# Table of single layers with their mean nearest-neighbour distance and density of states near the Fermi level

Here we compare 12 single layers by their mean nearest-neighbour distance and density of states near the Fermi level. All values come from calculations with LDA in VASP 6.6.1.

```
crystal,mean nearest-neighbour distance (Å),DOS within 0.2 eV of the Fermi level (states/eV per atom)
Bi2TeI2,3.1701,0.55
ZrSnTe4,2.8754,0.33
Zr2PtSnTe8,2.7648,0.40
TiTaSnTe6,2.7504,0.37
TaMoTe3Se,2.6161,0.65
Ga2TeSe2,2.5849,0.29
ZrPtTeSe3,2.5587,0.27
TiWSe4,2.5110,0.53
TiReSe4,2.4905,0.45
Ge2TeSeS2,2.4530,0.32
ZrMoS4,2.4243,0.58
TiTaSnS6,2.3896,0.19
```

The density of states near the Fermi level ranges from 0.19 states/eV per atom for TiTaSnS6 to 0.65 states/eV per atom for TaMoTe3Se. Knowing the density of states near the Fermi level of a crystal in this table tells us little about its mean nearest-neighbour distance. Crystals that contain tin, 4 in this table, reach a mean density of states near the Fermi level of 0.32 states/eV per atom, while the others average 0.46 states/eV per atom.